Crystals of space group P3m1: elastic constant C33, density and Debye temperature

Below are PET-OMat-S results for 9 crystals of space group P3m1. The calculations were run in UPET and give the elastic constant C33, density and Debye temperature of each crystal.

| crystal | C33 (GPa) | density (g/cm³) | elastic Debye temperature (K) |
|---|---|---|---|
| HfTa2CrN4 | 333.1 | 10.37 | 311.39 |
| Mn2Fe3Co | 363.0 | 9.02 | 543.36 |
| TiCo8W3 | 359.4 | 12.29 | 416.98 |
| ZrCr3CN3 | 658.6 | 6.69 | 746.13 |
| CdCo2O3 | 203.2 | 5.61 | 292.66 |
| Zn2HgTe2Se | 73.8 | 6.17 | 137.92 |
| CdHg4S5 | 84.3 | 6.65 | 174.06 |
| GaCuSeS | 120.0 | 4.76 | 248.97 |
| Ga2BSbAs2 | 150.7 | 5.32 | 343.81 |

Of all crystals listed, ZrCr3CN3 has the highest elastic constant C33 (658.6 GPa). Zn2HgTe2Se has the lowest elastic constant C33 (73.8 GPa). Sorting by Debye temperature roughly sorts the crystals by elastic constant C33 as well. Where the Debye temperature is higher, the elastic constant C33 is usually higher. The trend does not hold for Ga2BSbAs2 and HfTa2CrN4. Ga2BSbAs2 has a higher Debye temperature than HfTa2CrN4 (343.81 K and 311.39 K). Its elastic constant C33 of 150.7 GPa is still lower than the 333.1 GPa of HfTa2CrN4.